**Calculated electron affinity and band gap: films that contain beryllium**

Below are electron affinity and band gap for 15 films that contain beryllium. The values were computed with PBEsol, using VASP.

| crystal | crystal structure | film | electron affinity (eV) | band gap (eV) |
|---|---|---|---|---|
| Be3CdSeS3(11-20) | R3m | 3.6 Å | 3.2 | 3.257 |
| BeGeAs2(11-20) | R3m | 7.6 Å | 4.8 | 0.203 |
| ZnBeO2(110) | I-42d | 6.0 Å | 3.6 | 2.715 |
| MgBeO2(11-20) | P3m1 | 4.5 Å | 2.2 | 3.324 |
| BeSnP2(110) | – | 10 Å, P at the surface | 4.9 | 0.386 |
| BeInN(001) | Cmce | 5.0 Å | 3.5 | 0.852 |
| BeGeAsP(11-20) | R3m | 3.8 Å | 4.5 | 1.102 |
| Be5Sn5Sb4P6(110) | – | 10 Å, Sb at the surface | 4.2 | 0.430 |
| BeO(11-20) | wurtzite | 6.7 Å | 1.4 | 5.861 |
| Be4CdSe5(100) | I-4m2 | 7.4 Å | 3.6 | 1.573 |
| Mg2ZnBeO4(110) | – | 8 Å, Be at the surface | 3.0 | 2.551 |
| ZnBe3Se2S2(11-20) | R3m | 5.4 Å | 4.3 | 1.808 |
| ZnBeCdSe3(11-20) | P3m1 | 7.9 Å | 3.8 | 1.967 |
| NaBeAs(11-20) | P6_3/mmc | 3.8 Å | 2.7 | 1.622 |
| Zn2BeSeS2(11-20) | P3m1 | 5.6 Å | 3.9 | 2.072 |

The largest electron affinity belongs to BeSnP2(110), at 4.9 eV. The smallest belongs to BeO(11-20), at 1.4 eV. In most cases, the larger the band gap, the smaller the electron affinity. Against the tendency: band gap 2.715 eV for ZnBeO2(110) and 1.622 eV for NaBeAs(11-20), electron affinity 3.6 eV and 2.7 eV. The electron affinity of ZnBeO2(110) is thus larger despite its larger band gap. Compared with BeInN(001), ZnBe3Se2S2(11-20) too has the larger band gap (1.808 eV against 0.852 eV) but an electron affinity that is larger (4.3 eV against 3.5 eV). Mean electron affinity: 2.5 eV for the 4 crystals that contain oxygen, 3.9 eV for the rest.